Table of density of states near the Fermi level and net spin moment per atom for crystals of space group P6_3/mmc

Listed are 21 crystals of space group P6_3/mmc with their density of states near the Fermi level and net spin moment per atom, as calculated by WC in FLEUR. Prior to these calculations, the structures had been relaxed with PBEsol. Mean atomic masses are given for reference and were obtained from the formulae, not from the calculations.

| crystal | DOS within 0.2 eV of the Fermi level (states/eV per atom) | mean atomic mass (u) | net moment per atom (μB) |
|---|---|---|---|
| MnBeN2 | 0.362 | 22.99 | 0.250 |
| FeSi | 1.092 | 41.97 | 0.650 |
| CuMoN2 | 0.941 | 46.88 | 0.000 |
| CoNi3 | 1.512 | 58.75 | 0.925 |
| Co | 0.901 | 58.93 | 1.581 |
| GaFe3 | 0.807 | 59.31 | 1.557 |
| Fe3Ge | 0.703 | 60.04 | 1.540 |
| MnCoGe | 0.801 | 62.17 | 0.929 |
| CrMo2N | 1.066 | 64.48 | 0.269 |
| Co3Mo | 0.820 | 68.19 | 0.190 |
| Fe3Sn | 0.638 | 71.56 | 1.635 |
| YCrGe3 | 0.351 | 71.76 | 0.263 |
| Fe2Pd | 1.157 | 72.70 | 1.958 |
| MnNi2Sb | 0.611 | 73.52 | 1.031 |
| Ni2Pd | 1.983 | 74.60 | 0.503 |
| Mn2Sn | 0.819 | 76.20 | 1.884 |
| LaCrGe3 | 0.345 | 81.76 | 0.245 |
| GdCrGe3 | 0.425 | 85.43 | 1.648 |
| CeNiAs | 2.018 | 91.25 | 0.000 |
| CePdAs | 2.130 | 107.15 | 0.331 |
| MnPtGe | 0.598 | 107.55 | 1.133 |

A clear connection between the density of states near the Fermi level and the net spin moment per atom is not apparent in these data.